Calculated density and volume per atom for crystals that contain tin

The values in the following table are the density and volume per atom of 17 crystals that contain tin. I obtained them from MS-PBEl calculations carried out in VASP.

```
crystal,structure,density (g/cm³),volume per atom (Å³)
BaAl2SnO6,P4/mmm,6.20,10.866
SnO2,fluorite,7.53,11.076
SnO2,Pa-3,7.36,11.331
Zr3SnO8,I-42m,6.20,11.621
SnO2,P4_2/nmc,7.16,11.655
ZrSnO4,I4_1/a,6.49,11.687
ZrSn3O8,I-42m,6.81,11.697
BaGa2SnO6,P4/mmm,6.88,11.866
CeSnO4,P4/nmm,7.24,12.340
CeSnO4,P4/mmm,7.20,12.405
BaSc2SnO6,P4/mmm,5.19,14.132
V6GeSn,Pm-3,7.25,14.227
V6AlSn,Pm-3,6.48,14.462
V6SnPb,Pm-3,8.53,15.362
Au5Sn,R32,17.07,17.895
Si3Sn,R3m,3.56,23.688
Cd4Ge3SnAs8,C2,5.43,26.505
```

Of the crystals listed, Au5Sn has the highest density, 17.07 g/cm³, and Si3Sn the lowest, 3.56 g/cm³. Between density and volume per atom there is no evident link in these data. For density I use the mean atomic mass divided by the volume per atom. Mass in u over volume in Å³, multiplied by 1.6605, yields g/cm³.